**Maximum shift of a host atom and defect formation energy for a set of tungsten vacancies in crystals that contain sulfur**

For 13 tungsten vacancies in crystals that contain sulfur, maximum shift of a host atom and defect formation energy were computed at the PBE+D3(BJ) level using GPAW 26.7.0 and are summarized in the table.

```
crystal    crystal structure                                                                  defect  max. shift of a host atom (Å)  defect formation energy (eV)
WMoS4                  P-6m2                                             W vacancy, cell of 23 atoms                           0.08                           6.4
WMoSeS3                 P3m1                               W vacancy (site 1 of 2), cell of 35 atoms                           0.08                           6.4
WMoSe2S2               P-6m2                                             W vacancy, cell of 23 atoms                           0.08                           6.3
TaWSe2S2               P-6m2                                             W vacancy, cell of 23 atoms                           0.09                           6.0
WMoTe2S2               P-6m2  W vacancy, −0.75% biaxial strain in the (0001) plane, cell of 23 atoms                           0.09                           5.6
ZrWS4                  P-6m2                                             W vacancy, cell of 23 atoms                           0.10                           5.9
NbWSe2S2                P3m1                                             W vacancy, cell of 23 atoms                           0.11                           5.2
W4Se5S3                 P3m1                               W vacancy (site 2 of 4), cell of 35 atoms                           0.12                           5.3
W2SeS3                 P-3m1                      W vacancy (next to 3 S and 3 Se), cell of 35 atoms                           0.12                           5.3
WMoTeS3                 P3m1                                             W vacancy, cell of 23 atoms                           0.30                           3.4
NbW3Se3S5                 Cm                      W vacancy (next to 5 S and 1 Se), cell of 23 atoms                           0.44                           5.7
W3MoSe6S2                 Pm                               W vacancy (site 1 of 3), cell of 23 atoms                           0.46                           5.0
W4Se3S5                   Pm                               W vacancy (site 2 of 4), cell of 23 atoms                           0.49                           4.8
```

The data show a general trend of maximum shift of a host atom falling with increasing defect formation energy. The W vacancy in NbW3Se3S5 deviates from this trend: its defect formation energy (5.7 eV) exceeds that of the W vacancy in NbWSe2S2 (5.2 eV), yet its maximum shift of a host atom (0.44 Å) is larger than that of the W vacancy in NbWSe2S2 (0.11 Å). For the W vacancy in WMoTe2S2 and the W vacancy in NbW3Se3S5, defect formation energy agrees closely (5.6 eV against 5.7 eV), but maximum shift of a host atom does not (0.09 Å against 0.44 Å).

The defect energies refer to neutral defects, with atoms exchanged with the pure elements.